# Results for crystals of space group P-4m2 that contain oxygen: formation energy and band gap

We calculate formation energy and band gap for 9 crystals of space group P-4m2 that contain oxygen with PBE, using GPAW, and list them below. The atomic mass column needs no calculation. Each value derives from the formula.

| crystal | formation energy (eV/atom) | band gap (eV) | mean atomic mass (u) |
|---|---|---|---|
| BiVO4 | -1.3832 | 0.0 | 54.0 |
| NbBiO4 | -1.8591 | 0.5 | 61.0 |
| Si3GeO8 | -2.3519 | 4.6 | 23.7 |
| Ta2MoSiO8 | -1.9965 | 0.0 | 51.2 |
| ZrNbO4 | -2.8577 | 0.0 | 41.4 |
| Zr2TiGeO8 | -2.6908 | 1.2 | 35.9 |
| ZrHfTi2O8 | -3.1020 | 2.4 | 41.1 |
| Zr2TiNbO8 | -2.9989 | 0.0 | 37.6 |
| SiGe3O8 | -1.7203 | 3.2 | 31.2 |

Of the crystals listed, 3 contain germanium. Their mean band gap is 3.0 eV, that of the others 0.5 eV. As a rule, where the band gap is larger, the mean atomic mass is lower. Exceptions exist, among them NbBiO4 and ZrNbO4. The band gap of NbBiO4 is larger (0.5 eV versus 0.0 eV), while its mean atomic mass is higher (61.0 u versus 41.4 u).

PBE usually underestimates band gaps compared with measurement.